Calculated density of states near the Fermi level, mean nearest-neighbour distance and maximum atomic spin moment for crystals that contain strontium

The table lists density of states near the Fermi level, mean nearest-neighbour distance and maximum atomic spin moment for 11 crystals that contain strontium. All values were calculated with PBEsol in the unnamed code.

```
crystal	DOS within 0.2 eV of the Fermi level (states/eV per atom)	mean nearest-neighbour distance (Å)	max. spin moment of an atom (μB)
Sr2Fe2Se2OF2 (I4/mmm)	0.49	2.353	3.197
SrMn2BiO6 (I4mm)	0.12	2.018	2.757
SrLaFe2O6 (R32)	0.34	2.036	2.510
Sr2FePbO6 (I4/m)	0.25	2.048	2.509
SrFeTeO (Cmcm)	0.64	2.244	2.418
SrHfFe2O6 (R32)	0.41	1.982	2.395
Sr3Fe2O5 (Immm)	0.49	2.088	2.124
SrRu2PbO6 (I-42m)	0.58	2.089	0.785
SrHfTi2O6 (Imm2)	0.41	2.023	0.575
SrHfTi2O6 (R32)	0.45	2.012	0.321
Sr2MgReS6 (I4/m)	0.51	2.484	0.113
```

Compare the two ends. SrFeTeO shows the highest density of states near the Fermi level, 0.64 states/eV per atom. SrMn2BiO6 shows the lowest density of states near the Fermi level, 0.12 states/eV per atom. In most cases, the density of states near the Fermi level is higher when the mean nearest-neighbour distance is larger. This is a tendency, not a law. Not every crystal fits. Sr2FePbO6 has a larger mean nearest-neighbour distance than SrHfTi2O6 (R32) (2.048 Å against 2.012 Å), but a lower density of states near the Fermi level (0.25 states/eV per atom against 0.45 states/eV per atom). Look also at Sr2Fe2Se2OF2 and SrRu2PbO6. With 2.353 Å, Sr2Fe2Se2OF2 has the larger mean nearest-neighbour distance of the two, while SrRu2PbO6 has 2.089 Å. In density of states near the Fermi level, though, Sr2Fe2Se2OF2 comes out lower, with 0.49 states/eV per atom against 0.58 states/eV per atom for SrRu2PbO6. SrMn2BiO6 and SrHfTi2O6 (Imm2) have nearly the same mean nearest-neighbour distance, 2.018 Å and 2.023 Å. Their density of states near the Fermi level differs clearly: 0.12 states/eV per atom against 0.41 states/eV per atom.